# Phosphorus-doped crystals compared by change in volume per atom and distance to the site's neighbours

The following table collects calculated change in volume per atom and distance to the site's neighbours for 12 phosphorus-doped crystals. We obtain them with PBE+D3(BJ) in GPAW.

```
crystal    crystal structure                                                                defect  change in volume (%)  mean distance to neighbours (Å)
Al2SeS                 P-6m2  P-doped, −2.25% biaxial strain in the (0001) plane, cell of 32 atoms                −1.324                             2.32
W2Mo2Se7S                 Pm                                             P-doped, cell of 24 atoms                −1.510                             2.40
As2Se3                  C2/m                                             P-doped, cell of 30 atoms                −0.903                             2.42
W4TeS7                  P3m1                                             P-doped, cell of 36 atoms                −0.858                             2.42
TaS2               CdI2 type                                             P-doped, cell of 27 atoms                −0.385                             2.47
InSe                   P-6m2                                             P-doped, cell of 32 atoms                −1.157                             2.52
HfSe2              CdI2 type  P-doped, −0.75% biaxial strain in the (0001) plane, cell of 27 atoms                −1.373                             2.54
HfSeS                   P3m1                                             P-doped, cell of 36 atoms                −1.473                             2.54
SnS2                  P6_3mc                                             P-doped, cell of 24 atoms                −1.488                             2.58
Te                    P3_221                                             P-doped, cell of 27 atoms                −1.918                             2.62
Sn2Se3S                 P3m1                                             P-doped, cell of 24 atoms                −2.887                             2.64
BiSbTe3                 R-3m                                             P-doped, cell of 30 atoms                −2.346                             2.66
```

Of all entries, P-doped TaS2 has the largest change in volume per atom, at −0.385 %, and P-doped Sn2Se3S the smallest change in volume per atom, at −2.887 %. The change in volume per atom and the distance to the site's neighbours tend to move in opposite directions: a larger change in volume per atom usually comes with a smaller distance to the site's neighbours. Compare P-doped TaS2 with P-doped Al2SeS: the change in volume per atom is −0.385 % for P-doped TaS2 and −1.324 % for P-doped Al2SeS, while the distance to the site's neighbours is 2.47 Å and 2.32 Å. So the crystal with the larger change in volume per atom here has the larger distance to the site's neighbours.